For 8 point defects in crystals that contain sulfur, outward shift of the neighbours, maximum shift of a host atom and gap between filled and empty levels were computed. The method was rev-vdW-DF2, and the program was VASP. The table shows the results.

\begin{tabular}{lrrrrr}
\hline
crystal & crystal structure & defect & mean outward shift of neighbours (Å) & max. shift of a host atom (Å) & gap between filled and empty levels (eV) \\
\hline
W3MoS8 & Pmm2 & Mo-on-S antisite (site 2 of 4), cell of 24 atoms & -0.05 & 0.06 & 0.000 \\
Mo2Se3S & P3m1 & S-on-Se antisite (site 1 of 3), cell of 24 atoms & -0.02 & 0.02 & 0.776 \\
GeSb2S4 & R3m & Ge-on-S antisite (site 2 of 4), cell of 28 atoms & -0.16 & 0.26 & 0.000 \\
Mo2TeSeS2 & P3m1 & Se-on-Mo antisite (next to 3 S and 3 Te), cell of 24 atoms & 0.15 & 0.22 & 0.000 \\
ZnIn2S4 & R3m & Zn-on-In antisite (4-fold site), cell of 28 atoms & -0.14 & 0.21 & 0.000 \\
Mo2TeSe2S & P3m1 & Te-on-Se antisite (site 2 of 2), cell of 24 atoms & 0.04 & 0.04 & 0.432 \\
WMoTe2SeS & Cm & Mo-on-W antisite (site 2 of 2), cell of 24 atoms & 0.00 & 0.01 & 0.666 \\
Ge2SeS & Pmn2\_1 & Ge-on-Se antisite, cell of 32 atoms & 0.03 & 0.27 & 0.131 \\
\hline
\end{tabular}

The mean gap between filled and empty levels is 0.401 eV for the 5 crystals that contain selenium. It is 0.000 eV for the rest. Where the maximum shift of a host atom is larger, the gap between filled and empty levels is mostly smaller. The Ge-on-Se antisite in Ge2SeS does not follow this. Its maximum shift of a host atom is larger than that of the Mo-on-S antisite in W3MoS8, 0.27 Å against 0.06 Å. Yet its gap between filled and empty levels is larger: 0.131 eV against 0.000 eV.